**Table of density and volume per atom for crystals that contain arsenic**

We calculated the density and volume per atom of 9 crystals that contain arsenic. The method was PBEsol, and the program was VASP 6.6.1. The mean atomic mass needs no calculation. The formula fixes it.

```
crystal            density (g/cm³)  volume per atom (Å³)  mean atomic mass (u)
Lu2BiAs (P4/nmm)              9.18                 28.67                 158.5
Sr3SbAs (Pm-3m)               3.98                 38.34                  91.9
Cd2SiSnAs4 (Fmm2)             5.39                 25.86                  83.9
AlIn4As4P (Imm2)              5.13                 26.45                  81.7
CeNi2As2 (I4/mmm)             8.43                 16.04                  81.5
Ga4Sb2AsP (R3m)               5.23                 24.91                  78.5
Ga7SbAs5P (R3m)               5.21                 23.11                  72.5
Ga4As3P (P-43m)               5.04                 22.02                  66.8
Li4Mn4As3P (P4mm)             4.63                 15.04                  41.9
```

Crystals with a higher mean atomic mass mostly have a larger volume per atom as well. There are exceptions. Among the departures from this tendency is CeNi2As2. Its mean atomic mass of 81.5 u exceeds the 72.5 u of Ga7SbAs5P, whereas its volume per atom (16.04 Å³) is smaller than the 23.11 Å³ found for Ga7SbAs5P. The volume per atom ranges from 15.04 Å³ for Li4Mn4As3P to 38.34 Å³ for Sr3SbAs.